# Table of minimum direct gap and mean nearest-neighbour distance for films that contain lithium

This entry covers 8 films that contain lithium. Their minimum direct gap and mean nearest-neighbour distance were calculated with r2SCAN, using VASP.

| crystal | crystal structure | film | minimum direct gap (eV) | mean nearest-neighbour distance (Å) |
|---|---|---|---|---|
| CsLiS(11-20) | P6_3/mmc | 6.4 Å | 2.4 | 2.6389 |
| Li2Se(111) | antifluorite | 17.2 Å | 3.8 | 2.5745 |
| LiInSe2(010) | Pna2_1 | 12.6 Å | 2.3 | 2.5333 |
| LiGaSe2(110) | I-42d | 10.4 Å | 2.8 | 2.3995 |
| Li2S(110) | antifluorite | 6.0 Å | 3.9 | 2.3972 |
| LiNbO3(11-20) | R3c | 10.3 Å | 3.6 | 1.8763 |
| LiSi2N3(110) | Cmc2_1 | 9.2 Å | 4.4 | 1.7357 |
| Li2CN2(100) | I4/mmm | 7.3 Å | 4.1 | 1.5352 |

Of all entries, LiSi2N3(110) shows the largest minimum direct gap (4.4 eV). The smallest minimum direct gap belongs to LiInSe2(010) (2.3 eV). Where the minimum direct gap is larger, the mean nearest-neighbour distance is mostly smaller.

Li2Se(111) and LiGaSe2(110) do not fit the tendency. The minimum direct gap is 3.8 eV for Li2Se(111) and 2.8 eV for LiGaSe2(110). The mean nearest-neighbour distance is 2.5745 Å for Li2Se(111) and 2.3995 Å for LiGaSe2(110), so the mean nearest-neighbour distance of Li2Se(111) is larger. The mean minimum direct gap is 3.0 eV for the 3 crystals that contain selenium. It is 3.7 eV for the remaining ones.